Below you will find 15 crystals that contain germanium. Their transverse speed of sound, mean nearest-neighbour distance and bulk modulus were computed with rigid-ion Morse in LAMMPS. The mean atomic mass column is not computed by the method. It is fixed by the formula of each crystal.

| crystal | transverse speed of sound (km/s) | mean atomic mass (u) | mean nearest-neighbour distance (Å) | bulk modulus (GPa) |
|---|---|---|---|---|
| Si3GeO8 (Cmmm) | 5.715 | 24 | 1.83 | 295.53 |
| Ba4Si3GeO12 (P1) | 2.117 | 45 | 1.81 | 38.31 |
| Li4GeO4 (P-1) | 3.345 | 18 | 1.83 | 69.33 |
| SiGe2SnO8 (P2/m) | 4.735 | 35 | 1.86 | 271.04 |
| MgZnGeO4 (Cm) | 2.420 | 32 | 1.79 | 106.02 |
| SiGe3O8 (P2/m) | 5.256 | 31 | 1.86 | 288.50 |
| ZrGeO4 (Pmn2_1) | 4.607 | 38 | 1.94 | 269.71 |
| Ti2SiGeO8 (C2/m) | 5.473 | 27 | 1.87 | 259.57 |
| MgGeO3 (Cm) | 3.639 | 29 | 1.83 | 138.29 |
| SiGeO4 (I-4m2) | 4.737 | 27 | 1.81 | 252.31 |
| SiGeSn2O8 (P2/m) | 4.554 | 39 | 1.88 | 253.13 |
| Ti2SiGeO8 (Immm) | 5.483 | 27 | 1.87 | 258.09 |
| GeSn3O8 (P2/m) | 4.253 | 46 | 1.98 | 228.63 |
| GeSn3O8 (C2/m) | 4.294 | 46 | 1.96 | 228.63 |
| CaGeO3 (cubic perovskite) | 4.955 | 32 | 2.03 | 215.20 |

Si3GeO8 comes out on top in transverse speed of sound, at 5.715 km/s, while Ba4Si3GeO12 sits at the bottom with 2.117 km/s. If you compare pairs of crystals, the one with the higher bulk modulus mostly also has the higher transverse speed of sound. Compare SiGeSn2O8 with CaGeO3: SiGeSn2O8 has a higher bulk modulus (253.13 GPa versus 215.20 GPa), and still its transverse speed of sound of 4.554 km/s is lower than the 4.955 km/s of CaGeO3.